Effective hole mass and mean nearest-neighbour distance of crystals of space group C2

Using PBE as implemented in CP2K, we computed the effective hole mass and mean nearest-neighbour distance of 12 crystals of space group C2, and the table shows them side by side. No calculation is behind the mean atomic mass. The formula of each crystal determines it.

```
crystal,hole mass (mₑ),mean atomic mass (u),mean nearest-neighbour distance (Å)
Zr2TeS3,1.20,67.70,2.479
GeSn3F8,1.82,48.40,2.111
ScInCu2W4O16,2.32,53.26,1.895
Nb2ZnCdS7,0.59,53.46,2.310
Si2SnO6,2.83,30.10,1.669
Si11Ge,0.21,31.80,2.369
MgZn2Cd3O6,0.22,49.02,2.072
Si3CO8,2.17,18.69,1.532
LaYTaNbO8,1.77,52.47,1.973
Si3GeO8,2.21,23.74,1.644
BiSbS3,0.85,85.38,2.579
Si3SnO8,3.43,27.58,1.659
```

Crystals with a larger effective hole mass tend to have a smaller mean nearest-neighbour distance. One pair that goes against it is Zr2TeS3 and MgZn2Cd3O6. Although Zr2TeS3 has the larger effective hole mass, 1.20 mₑ compared with 0.22 mₑ, its mean nearest-neighbour distance of 2.479 Å is larger than the 2.072 Å of MgZn2Cd3O6.